**Band gap, bulk modulus and electronic permittivity for a set of crystals that contain oxygen**

Each row gives one of 11 crystals that contain oxygen. The columns hold the band gap, bulk modulus and electronic permittivity, as calculated with PBEsol in VASP.

| crystal | band gap (eV) | bulk modulus (GPa) | electronic relative permittivity |
|---|---|---|---|
| MgHgO2 (R-3m) | 1.852 | 105 | 5.399 |
| NaTaO3 (P4/mbm) | 2.257 | 145 | 5.326 |
| ZrHf3O8 (P2/m) | 3.733 | 224 | 4.829 |
| Sc2O3 (R-3c) | 4.168 | 186 | 4.827 |
| SiGe6O8 (F-43m) | 2.291 | 41 | 4.688 |
| Zr3HfO8 (C222) | 3.971 | 187 | 4.391 |
| Y3GaO6 (R3) | 4.197 | 152 | 4.359 |
| ZrSiO4 (I-4m2) | 3.361 | 202 | 4.126 |
| NaAgH2O2 (Pma2) | 1.339 | 35 | 4.009 |
| Mg4ZnO5 (Immm) | 3.202 | 166 | 3.532 |
| Mg4SiSnO8 (F-43m) | 3.112 | 160 | 3.394 |

The bulk modulus is highest for ZrHf3O8, with 224 GPa. It is lowest for NaAgH2O2, with 35 GPa. Where the band gap is larger, the bulk modulus is mostly higher too. Y3GaO6 and ZrSiO4 do not fit the tendency. The band gap is 4.197 eV for Y3GaO6 and 3.361 eV for ZrSiO4. The bulk modulus is 152 GPa for Y3GaO6 and 202 GPa for ZrSiO4, so the bulk modulus of Y3GaO6 is lower. NaTaO3 and SiGe6O8 are close in band gap: 2.257 eV and 2.291 eV. In bulk modulus they are far apart: 145 GPa and 41 GPa.